## Summary of formation energy and volume per atom for crystals of three elements

The formation energy and volume per atom of 10 crystals of three elements were calculated with VASP 6.6.1 at the PBE+D3(BJ) level and are collected in the table.

```
crystal   structure  formation energy (eV/atom)  volume per atom (Å³)
Sn3TeSe5       P3m1                       -0.31                26.437
ZrMoTe4      Pmn2_1                       -0.45                25.904
Zn2PI          P3m1                       -0.34                25.234
Sn2SeS3      Pmn2_1                       -0.48                23.328
TaPI           P3m1                       -0.36                22.203
HfReSe4        P2/m                       -0.66                20.869
NbMoSe4        Pmma                       -0.76                20.272
GaAlP2        P-4m2                       -0.49                20.222
NbPtS4         P2/m                       -0.64                18.794
MgSnO2         Imma                       -1.83                16.353
```

Crystals with a larger volume per atom tend to have a higher formation energy as well. The tendency does not hold for HfReSe4 against GaAlP2: the volume per atom is larger for HfReSe4 (20.869 Å³ against 20.222 Å³), whereas its formation energy is lower (-0.66 eV/atom against -0.49 eV/atom). At the top end, Sn3TeSe5 reaches a formation energy of -0.31 eV/atom, and at the bottom end MgSnO2 has -1.83 eV/atom.